Gap between filled and empty levels, maximum atomic spin moment and change in volume per atom of point defects in crystals that contain oxygen

The calculations used rVV10 in the unnamed code and cover 18 point defects in crystals that contain oxygen. For each, the table gives the gap between filled and empty levels, maximum atomic spin moment and change in volume per atom.

```
crystal	crystal structure	defect	gap between filled and empty levels (eV)	max. spin moment of an atom (μB)	change in volume (%)
MnFeH4O4	P2/m	Al-doped, cell of 40 atoms	0.00	4.151	-2.03
HgO	Pnma	Au-doped, cell of 32 atoms	0.12	0.321	-1.19
SnPb3O4	I4mm	Cu-doped, cell of 32 atoms	0.73	0.540	-0.84
CrO3	Ama2	4.17% N	1.00	0.418	-0.55
PbO	Pbcm	In-doped, cell of 32 atoms	0.40	0.089	-0.48
NiO2	CdI2 type	Co-doped, cell of 54 atoms	0.25	0.654	-0.15
CoH2O2	C2/m	Fe-doped, cell of 50 atoms	0.15	3.472	0.25
PbSeO3	P2_1/m	Au-doped, cell of 30 atoms	0.26	0.436	0.31
Bi2S2O	P4/nmm	5% P	0.16	0.461	0.34
WMo3O12	Pm	4.17% N	0.28	0.520	0.49
WMoO6	Pm	Ta-doped, cell of 32 atoms	0.15	0.499	0.67
VClO	Pmmn	12.5% Se, +1.5% biaxial strain in the (001) plane	0.00	1.550	0.75
AgNO2	Imm2	S-doped, cell of 32 atoms	0.46	0.127	1.17
MoO3	Pnma	25% Gd	0.69	6.795	1.56
ZrHfO4	P-4m2	25% Y	0.00	0.074	2.17
PdN2O6	P2_1/c	Si-doped, cell of 36 atoms	0.22	0.408	2.77
CuSiO3	Pmma	Bi-doped, cell of 30 atoms	0.00	0.625	4.04
SrBi2O4	C2/m	P-doped, cell of 28 atoms	0.41	0.510	9.23
```

For these crystals, knowing the gap between filled and empty levels says little about the maximum atomic spin moment.